**The formation energy and volume per atom of crystals of space group P3m1 that contain sulfur from calculation**

We start with 14 crystals of space group P3m1 that contain sulfur. Their formation energy and volume per atom were calculated with HSE06 in VASP, and the table shows the results. The mean atomic mass, by contrast, is not a result of the calculations. It can be found from the formula.

| crystal | mean atomic mass (u) | formation energy (eV/atom) | volume per atom (Å³) |
|---|---|---|---|
| HgPbSeS | 129.7 | -0.29 | 32.429 |
| CdHgSeS | 106.0 | -0.49 | 27.508 |
| Cd5HgSe2S4 | 87.4 | -0.66 | 26.810 |
| CdS | 72.2 | -0.75 | 25.546 |
| ZnHgSeS | 94.3 | -0.55 | 24.542 |
| Mn5HgSe2S4 | 63.5 | -0.95 | 24.520 |
| Mg5HgSe2S4 | 50.7 | -1.29 | 24.348 |
| MgHgS2 | 72.3 | -0.87 | 24.337 |
| MgS | 28.2 | -1.55 | 22.614 |
| Zn5HgSe2S4 | 67.8 | -0.78 | 21.986 |
| MgZnS2 | 38.5 | -1.23 | 21.304 |
| ZnS | 48.7 | -0.94 | 20.007 |
| AgGaS2 | 60.4 | -0.46 | 18.939 |
| AlAgS2 | 49.7 | -0.81 | 18.354 |

As a rule, though not without exceptions, the crystals whose volume per atom is larger also have a higher mean atomic mass. MgS and AgGaS2 are an example that does not fit. Although the volume per atom of MgS is larger (22.614 Å³, versus 18.939 Å³ for AgGaS2), its mean atomic mass is lower (28.2 u, versus 60.4 u). We see a further exception when Mg5HgSe2S4 is compared with Zn5HgSe2S4. Here Mg5HgSe2S4 has the larger volume per atom, 24.348 Å³ against 21.986 Å³ for Zn5HgSe2S4. Its mean atomic mass, however, is lower: 50.7 u for Mg5HgSe2S4 and 67.8 u for Zn5HgSe2S4.